Here we give the band gap and effective electron mass of 6 crystals of space group R-3. The values come from LAK calculations in VASP 6.6.1. We did not relax the structures again. They had been relaxed with PBEsol before. Note one point about the mean atomic mass. It is taken from the formula, not calculated.

| crystal | band gap (eV) | electron mass (mₑ) | mean atomic mass (u) |
|---|---|---|---|
| Y2SnPbO6 | 3.7 | 1.213 | 60 |
| Li2TaNbO6 | 3.5 | 0.666 | 38 |
| Li3SbSe3 | 2.1 | 0.669 | 54 |
| SnPbBi2O6 | 2.0 | 0.616 | 84 |
| InAgGe2O6 | 1.6 | 0.317 | 46 |
| NaLa2FeO6 | 1.5 | 1.959 | 45 |

The band gap is largest for Y2SnPbO6 (3.7 eV) and smallest for NaLa2FeO6 (1.5 eV). Knowing the mean atomic mass of a crystal here does not tell us much about its band gap.

Some of these crystals exist only on paper. Calculations like these do not show which ones can be made.